This table gives mean nearest-neighbour distance, work function and surface energy for 9 films with (101) faces. The values are not measured. They were calculated with PBEsol, using VASP.

| crystal | crystal structure | film | mean nearest-neighbour distance (Å) | work function (eV) | surface energy (J/m²) |
|---|---|---|---|---|---|
| Ta2Be(101) | I4/mcm | 5.7 Å | 2.4351 | 4.21 | 3.1 |
| FeNi(101) | P4/mmm | 8.1 Å | 2.4382 | 5.05 | 2.5 |
| ZnIr2B2(101) | I4/mmm | 5.8 Å | 2.1588 | 4.69 | 2.4 |
| CaCo2As2(101) | I4/mmm | 11.0 Å | 2.3821 | 4.61 | 1.2 |
| CsFe2As2(101) | I4/mmm | 3.6 Å | 2.5595 | 4.07 | 0.9 |
| CrSb2(101) | I4/mcm | 8.5 Å | 2.7051 | 4.37 | 0.8 |
| ZnIn2(101) | I4/mcm | 8.4 Å | 2.7958 | 4.05 | 0.6 |
| Sn(101) | I4_1/amd | 22.7 Å | 2.9539 | 4.11 | 0.6 |
| TlNi2S2(101) | I4/mmm | 3.6 Å | 2.3053 | 4.64 | 0.5 |

- The mean nearest-neighbour distance and the work function tend to move in opposite directions: a larger mean nearest-neighbour distance usually goes with a smaller work function.
- Compare FeNi(101) and CaCo2As2(101). FeNi(101) has the larger mean nearest-neighbour distance, 2.4382 Å against 2.3821 Å. Its work function, however, is larger: 5.05 eV against 4.61 eV.
- The largest work function in the table belongs to FeNi(101) (5.05 eV), and the smallest to ZnIn2(101) (4.05 eV).